# Overview of lattice parameter c, lattice parameter b and mean nearest-neighbour distance in crystals of space group Pnma that contain phosphorus

Below are the lattice parameter c, lattice parameter b and mean nearest-neighbour distance of 6 crystals of space group Pnma that contain phosphorus. All values were calculated with LDA using VASP.

| crystal | c (Å) | b (Å) | mean nearest-neighbour distance (Å) |
|---|---|---|---|
| MnCuP | 6.869 | 3.350 | 2.208 |
| MnNiP | 6.608 | 3.441 | 2.188 |
| WP | 6.199 | 3.221 | 2.449 |
| MnCoP | 6.527 | 3.414 | 2.198 |
| CoP | 5.439 | 3.218 | 2.166 |
| MnP | 5.786 | 2.888 | 2.225 |

- In most cases, the crystals whose lattice parameter b is larger also have a larger lattice parameter c.
- Compared with MnCuP, MnNiP has the larger lattice parameter b (3.441 Å against 3.350 Å), yet its lattice parameter c, at 6.608 Å against 6.869 Å, is smaller.
- Lattice parameter b ranges from 2.888 Å for MnP to 3.441 Å for MnNiP.